The mean nearest-neighbour distance and net spin moment per atom of 10 single layers were obtained from PBE calculations performed with VASP and are collected in the table.

| crystal | mean nearest-neighbour distance (Å) | net moment per atom (μB) |
|---|---|---|
| MnSe | 2.381 | 0.69 |
| CoMoSe2S2 | 2.348 | 0.16 |
| V2WS6 | 2.364 | 0.03 |
| MnNiP2S6 | 2.145 | 0.70 |
| CrFeBr6 | 2.514 | 0.26 |
| CrClO | 2.107 | 1.00 |
| CrGeTe3 | 2.615 | 0.60 |
| Fe2GePbI2 | 2.670 | 0.91 |
| VBrO | 2.151 | 0.67 |
| Cd2FeCoBr8 | 2.655 | 0.58 |

The extremes of the net spin moment per atom are given by CrClO with 1.00 μB at the upper end and by V2WS6 with 0.03 μB at the lower end. For the crystals listed, the mean nearest-neighbour distance does not follow the net spin moment per atom in any evident way. When the crystals are divided according to whether they contain sulfur, mean net spin moments per atom of 0.30 μB (for the 3 that do) and 0.67 μB (for the others) are found.